**The mean nearest-neighbour distance, transverse speed of sound and longitudinal speed of sound of crystals of three elements**

For 7 crystals of three elements we list here the mean nearest-neighbour distance, transverse speed of sound and longitudinal speed of sound, which were obtained from calculations with r2SCAN, carried out in VASP 6.6.1.

```
crystal  structure  mean nearest-neighbour distance (Å)  transverse speed of sound (km/s)  longitudinal speed of sound (km/s)
GaB3N4       P-43m                               1.6513                              7.34                              11.902
VAlFe2     Heusler                               2.4499                              4.84                               8.105
CuAsN2       I-42d                               1.8828                              3.43                               6.583
CdCoO2      P4/mmm                               2.2324                              2.90                               5.801
Sn2SO3        R-3m                               2.1784                              3.08                               5.351
CsAlS2        C2/c                               2.6121                              1.71                               3.124
CsPbI3      P4/mbm                               3.3564                              1.19                               2.302
```

The mean nearest-neighbour distances range from 1.6513 Å for GaB3N4 up to 3.3564 Å for CsPbI3. A tendency can be seen between the two properties, in that a higher transverse speed of sound usually comes with a smaller mean nearest-neighbour distance. Compare VAlFe2 and Sn2SO3. Although the transverse speed of sound of VAlFe2 is higher (4.84 km/s against 3.08 km/s), its mean nearest-neighbour distance (2.4499 Å) is larger than the 2.1784 Å of Sn2SO3.